### Point defects in crystals that contain bromine, calculated gap between filled and empty levels and distance to the site's neighbours

GPAW 26.7.0 calculations with PBE+D3(BJ) provided the gap between filled and empty levels and distance to the site's neighbours of the 10 point defects in crystals that contain bromine in the table.

```
crystal     crystal structure                                                                defect  gap between filled and empty levels (eV)  mean distance to neighbours (Å)
MoTe4Br                   P-1                                            Bi-doped, cell of 24 atoms                                      0.00                           2.9782
Al2Se2BrCl               Pmm2                       25% Sb, −1.2% biaxial strain in the (001) plane                                      0.00                           2.6786
PdBr2                    C2/c                                                              12.5% Te                                      0.00                           2.5574
MgBr2               CdI2 type  Te-doped, −0.5% biaxial strain in the (0001) plane, cell of 27 atoms                                      0.00                           2.8846
GaSBr                    Pmmn                                            Se-doped, cell of 24 atoms                                      0.06                           2.4955
BiSBr                    Pnma                                                              12.5% Te                                      0.19                           3.1024
CdHgBr4                 P-4m2  Te-doped, +0.75% biaxial strain in the (001) plane, cell of 24 atoms                                      0.27                           2.7076
InBrO                    Pmmn                                                               12.5% S                                      0.34                           2.5788
BiBr3                   P-31m                                                              16.7% Te                                      0.45                           3.0141
BeBr2                    Ibam                                            Cl-doped, cell of 30 atoms                                      5.35                           2.0339
```

For these crystals, the gap between filled and empty levels and the distance to the site's neighbours appear unrelated.